The following 6 crystals that contain thorium are listed with their elastic constant C13, static permittivity, Poisson's ratio and formation energy, as calculated with PBEsol in the unnamed program.

```
crystal            C13 (GPa)  static relative permittivity  Poisson's ratio  formation energy (eV/atom)
ThCs2F6 (P-62m)        21.29                           9.2           0.3260                      −3.598
ThRb2F6 (P-62m)        21.64                           8.6           0.3144                      −3.601
ThK2F6 (P-62m)         22.57                           9.0           0.3116                      −3.616
Th2SeN2 (I4/mmm)       39.55                          42.5           0.3539                      −1.953
ThGeO4 (I4_1/amd)     118.13                          14.3           0.3517                      −2.838
ThSiO4 (I4_1/amd)     123.59                          13.0           0.3473                      −3.419
```

Among these crystals, the static permittivity is highest for Th2SeN2 and lowest for ThRb2F6, at 42.5 and 8.6 respectively. Crystals with a higher static permittivity tend to have a higher Poisson's ratio as well. One counterexample is ThK2F6, whose static permittivity of 9.0 is higher than that of ThRb2F6 (8.6), although its Poisson's ratio, 0.3116, is lower than the 0.3144 of ThRb2F6. The series ThK2F6 9.0, ThRb2F6 8.6, ThCs2F6 9.2 differs only in one element, taken from successive rows of the same group. The static permittivity does not follow a steady trend along it. Taking the 3 crystals that contain fluorine as a group, their mean static permittivity is 8.9. The remaining crystals average 23.3.